Values of formation energies for a set of crystals of space group C2/m

Logged here are 8 crystals of space group C2/m with their formation energies, computed at the r2SCAN level using VASP 6.6.1. The mean atomic mass is listed for reference. It was not computed. It is fixed by the formula.

```
crystal      mean atomic mass (u)  formation energy (eV/atom)
Ti2AlN3                      27.5                       -1.72
Mo6C5                        57.8                       -0.01
AgSbS3                       65.2                       -0.08
Al3Cu3Ir2                    82.0                       -0.47
NaSb2                        88.8                       -0.26
KSb2                         94.2                       -0.40
GaInTe3                     113.5                       -0.25
ZnSn2Pb3Te6                 140.8                       -0.36
```

In this set, Mo6C5 has the highest formation energy: -0.01 eV/atom. Ti2AlN3 lies at the other end, with -1.72 eV/atom. Now compare mean atomic mass and formation energy. In this table there is no clear relation between them.